We calculate the formation energy and volume per atom of 7 crystals of three elements with PBEsol, using the unnamed code, and collect the results in the table below. We take the mean atomic mass from the formula, so it does not depend on the calculations.

| crystal | structure | formation energy (eV/atom) | volume per atom (Å³) | mean atomic mass (u) |
|---|---|---|---|---|
| Nb5VNi2 | P-4m2 | -0.0654 | 15.3 | 79.11 |
| ZnMoN2 | P-3m1 | -0.1092 | 9.9 | 47.34 |
| Zn3CdTe4 | P6_3mc | -0.3855 | 29.4 | 102.37 |
| TiAl2Rh | Pmc2_1 | -0.6002 | 14.6 | 51.19 |
| HfTi3Ge2 | I4mm | -0.6847 | 16.5 | 77.89 |
| V2AlN | P6_3/mmc | -0.9043 | 11.4 | 35.72 |
| MgVO2 | C2/m | -2.2107 | 9.3 | 26.81 |

In most cases, the crystal with the higher formation energy also has the higher mean atomic mass. Compared with HfTi3Ge2, ZnMoN2 has a higher formation energy (-0.1092 eV/atom against -0.6847 eV/atom) but a lower mean atomic mass (47.34 u against 77.89 u), contrary to the trend.